Here we collect the mean nearest-neighbour distance, formation energy and density of 14 crystals that contain zirconium. The values come from calculations with r2SCAN, run in the unnamed plane-wave code. Unlike the other columns, the mean atomic mass is not computed. It is fixed by the formula.

```
crystal,mean nearest-neighbour distance (Å),formation energy (eV/atom),density (g/cm³),mean atomic mass (u)
Zr2HfSe6 (P-3m1),2.8345,-1.179,6.52,92.8
Zr2Fe (I4/mcm),2.6980,0.040,7.10,79.4
Ca3ZrAs2C (P-6m2),2.6316,-0.692,3.62,53.3
ZrRuSi (Pnma),2.5677,-0.989,7.57,73.5
ZrTaIr2Si2 (Pmn2_1),2.5198,-1.025,12.89,118.8
ZrHf2CN2 (P-3m1),2.2889,-1.699,11.21,81.4
ZrInN2 (P4/nmm),2.2872,-0.863,7.83,58.5
Zr2HfNbN4 (I-4m2),2.2487,-1.721,9.12,63.7
ZrWC2 (P4/mmm),2.2395,-0.408,10.80,74.8
BaZr2PbO6 (Pmm2),2.1878,-3.149,7.00,62.3
ZrNb3CN3 (Amm2),2.1793,-1.224,7.80,53.0
Ba3ZrTi2O9 (Amm2),2.1424,-3.461,6.10,49.5
ZrHfO4 (Cmmm),2.0920,-3.722,7.26,55.6
ZrSiGe2O8 (Immm),1.8621,-2.412,5.54,32.7
```

The mean nearest-neighbour distance and the mean atomic mass tend to rise together. A larger mean nearest-neighbour distance usually goes with a higher mean atomic mass. Ca3ZrAs2C and ZrWC2 go against this trend. Ca3ZrAs2C has the larger mean nearest-neighbour distance of the two, 2.6316 Å against 2.2395 Å. Yet its mean atomic mass is lower: 53.3 u against 74.8 u. Zr2Fe and ZrTaIr2Si2 also break the trend. Zr2Fe has the larger mean nearest-neighbour distance, 2.6980 Å compared with 2.5198 Å. But its mean atomic mass, 79.4 u, is lower than the 118.8 u of ZrTaIr2Si2.